Each of the 18 point defects in crystals that contain bromine in the table was calculated with PBE+D3(BJ) in GPAW 26.7.0, and the rows give the resulting gap between filled and empty levels and maximum atomic spin moment.

```json
[
  {"crystal": "NiBr2", "crystal structure": "R-3m", "defect": "25% In", "gap between filled and empty levels (eV)": 0.00, "max. spin moment of an atom (μB)": 1.27},
  {"crystal": "InBrO", "crystal structure": "Pmmn", "defect": "25% S", "gap between filled and empty levels (eV)": 0.14, "max. spin moment of an atom (μB)": 0.45},
  {"crystal": "MgBr2", "crystal structure": "CdI2 type", "defect": "S-doped, −0.5% biaxial strain in the (0001) plane, cell of 27 atoms", "gap between filled and empty levels (eV)": 0.62, "max. spin moment of an atom (μB)": 0.39},
  {"crystal": "CdHgI2Br2", "crystal structure": "P-4m2", "defect": "Te-doped, cell of 24 atoms", "gap between filled and empty levels (eV)": 0.16, "max. spin moment of an atom (μB)": 0.35},
  {"crystal": "BeBr2", "crystal structure": "Ibam", "defect": "Se-doped, cell of 30 atoms", "gap between filled and empty levels (eV)": 0.98, "max. spin moment of an atom (μB)": 0.35},
  {"crystal": "BiBr3", "crystal structure": "P-31m", "defect": "16.7% Te", "gap between filled and empty levels (eV)": 0.45, "max. spin moment of an atom (μB)": 0.34},
  {"crystal": "NbSeSBr2", "crystal structure": "C2/m", "defect": "Sb-doped, cell of 30 atoms", "gap between filled and empty levels (eV)": 0.16, "max. spin moment of an atom (μB)": 0.30},
  {"crystal": "BiSbBr6", "crystal structure": "R3", "defect": "Si-doped, cell of 32 atoms", "gap between filled and empty levels (eV)": 0.30, "max. spin moment of an atom (μB)": 0.25},
  {"crystal": "TiBr4", "crystal structure": "C2/c", "defect": "12.5% S", "gap between filled and empty levels (eV)": 0.09, "max. spin moment of an atom (μB)": 0.25},
  {"crystal": "SiPBr", "crystal structure": "Ima2", "defect": "S-doped, cell of 30 atoms", "gap between filled and empty levels (eV)": 0.13, "max. spin moment of an atom (μB)": 0.20},
  {"crystal": "BiSBr", "crystal structure": "Pnma", "defect": "Sn-doped, cell of 24 atoms", "gap between filled and empty levels (eV)": 0.13, "max. spin moment of an atom (μB)": 0.19},
  {"crystal": "GaSBr", "crystal structure": "Pmmn", "defect": "Ga vacancy, cell of 23 atoms", "gap between filled and empty levels (eV)": 0.17, "max. spin moment of an atom (μB)": 0.18},
  {"crystal": "Bi4I3Br", "crystal structure": "Cm", "defect": "Si-doped, cell of 24 atoms", "gap between filled and empty levels (eV)": 0.08, "max. spin moment of an atom (μB)": 0.16},
  {"crystal": "AuBr", "crystal structure": "P4_2/ncm", "defect": "6.25% Cd, +1.2% biaxial strain in the (001) plane", "gap between filled and empty levels (eV)": 0.00, "max. spin moment of an atom (μB)": 0.15},
  {"crystal": "SbSBr", "crystal structure": "Pnma", "defect": "Sb vacancy, cell of 23 atoms", "gap between filled and empty levels (eV)": 0.16, "max. spin moment of an atom (μB)": 0.14},
  {"crystal": "HfBrN", "crystal structure": "Pmmn", "defect": "Br vacancy, cell of 23 atoms", "gap between filled and empty levels (eV)": 0.10, "max. spin moment of an atom (μB)": 0.12},
  {"crystal": "SnPb2I4Br2", "crystal structure": "P3m1", "defect": "I vacancy (site 2 of 4), cell of 35 atoms", "gap between filled and empty levels (eV)": 0.21, "max. spin moment of an atom (μB)": 0.09},
  {"crystal": "Mg2BrCl3", "crystal structure": "P3m1", "defect": "Cl vacancy (site 2 of 3), cell of 23 atoms", "gap between filled and empty levels (eV)": 0.32, "max. spin moment of an atom (μB)": 0.03}
]
```

The maximum atomic spin moment and the gap between filled and empty levels show no clear relation in this table.